## Crystals that contain zinc, calculated transverse speed of sound and band gap

Listed here are 6 crystals that contain zinc with their transverse speed of sound and band gap. I obtained every value from revPBE+D3(BJ) calculations run in SIESTA. revPBE+D3(BJ) usually gives band gaps that are smaller than those measured.

```
crystal     structure  transverse speed of sound (km/s)  band gap (eV)
ZnSiN2            R3m                              4.38          0.836
ZnSiN2           P3m1                              4.23          0.926
ZnGeN2           P3m1                              3.30          0.000
ZnSnN2           P3m1                              2.79          0.000
Zn3Se2S         I-4m2                              2.30          1.790
ZnCd2Te2Se       P3m1                              1.44          0.701
```

Sorting by transverse speed of sound does not bring the band gap into any clear order. Replacing one element by the next in its group lowers the transverse speed of sound at every step (ZnSiN2 (P3m1) 4.23 km/s, ZnGeN2 3.30 km/s, ZnSnN2 2.79 km/s).